### Crystals of space group Fm-3m that contain chlorine: lattice parameter a and net spin moment per atom

Using PBEsol in VASP, we obtained the lattice parameter a and net spin moment per atom of 11 crystals of space group Fm-3m that contain chlorine. The table shows them.

| crystal | a (Å) | net moment per atom (μB) |
|---|---|---|
| Cs2VPbCl6 | 10.515 | 0.30 |
| Cs2IrCl6 | 10.130 | 0.11 |
| K3MoCl6 | 10.593 | 0.30 |
| Cs2KHoCl6 | 11.065 | 0.40 |
| Rb2MoCl6 | 9.890 | 0.22 |
| Na2ReCl6 | 9.564 | 0.33 |
| Cs2MoCl6 | 10.184 | 0.22 |
| Cs2GdAgCl6 | 10.615 | 0.70 |
| Rb2DyCuCl6 | 10.167 | 0.50 |
| ZrVCl6 | 9.715 | 0.38 |
| K2ReCl6 | 9.774 | 0.33 |

Cs2KHoCl6 has the largest lattice parameter a, 11.065 Å. Na2ReCl6 has the smallest lattice parameter a, 9.564 Å. Here, knowing the lattice parameter a says little about the net spin moment per atom.

Whether every crystal here can be made is not settled by these calculations. Some are hypothetical.